## Computed band gap and effective electron mass for a set of crystals of space group P2_1/c that contain oxygen

This section turns to 7 crystals of space group P2_1/c that contain oxygen, whose band gap and effective electron mass were computed with PBEsol as implemented in GPAW 26.7.0 and are listed in the table that follows. It should be kept in mind that the mean atomic mass is determined by the formula and is not an outcome of the calculations.

| crystal | band gap (eV) | mean atomic mass (u) | electron mass (mₑ) |
|---|---|---|---|
| RbHSO4 | 5.652 | 26.08 | 0.516 |
| Ca2SiO4 | 4.792 | 24.61 | 0.474 |
| GeO2 | 3.052 | 34.88 | 0.484 |
| La2S2O | 2.240 | 71.59 | 1.267 |
| NbNO | 1.558 | 40.97 | 0.950 |
| BiSbO4 | 1.520 | 65.79 | 0.496 |
| SnO2 | 0.396 | 50.24 | 0.198 |

Of all the crystals listed, RbHSO4 shows the largest band gap (5.652 eV), while the smallest band gap belongs to SnO2 (0.396 eV). Broadly speaking, the band gap falls as the mean atomic mass rises in this set, so that crystals with a higher mean atomic mass mostly show a smaller band gap. An exception can be seen in La2S2O compared with SnO2, since La2S2O has a higher mean atomic mass (71.59 u as opposed to 50.24 u) but a larger band gap (2.240 eV as opposed to 0.396 eV).